Below are the band gap, electronic permittivity and static permittivity of 9 crystals that contain oxygen. They were calculated, not measured. The method was r2SCAN, and the program was the unnamed code.

| crystal | structure | band gap (eV) | electronic relative permittivity | static relative permittivity |
|---|---|---|---|---|
| Zr3HfO8 | Amm2 | 4.7 | 4.988 | 63.9 |
| LaNbO4 | I4_1/a | 4.7 | 4.328 | 16.8 |
| Sc2O3 | C2/m | 4.4 | 4.277 | 18.8 |
| La3YO6 | Cm | 4.3 | 4.384 | 25.1 |
| SrCaTi2O6 | R3 | 4.1 | 4.342 | 17.3 |
| AlI3O9 | P6_3 | 4.0 | 3.768 | 7.7 |
| LiSbO3 | R-3 | 3.8 | 3.349 | 10.1 |
| LiTa2AgO6 | R3 | 2.8 | 5.159 | 53.0 |
| WSnO5 | Pmc2_1 | 1.8 | 3.582 | 8.1 |

The electronic permittivity ranges from 3.349 for LiSbO3 to 5.159 for LiTa2AgO6. The static permittivity and the electronic permittivity tend to rise together. This holds for most, though not necessarily all, entries. Compare LiSbO3 with AlI3O9. LiSbO3 has the higher static permittivity of the two, 10.1 against 7.7. Its electronic permittivity is still lower, 3.349 against 3.768. This pair is an exception.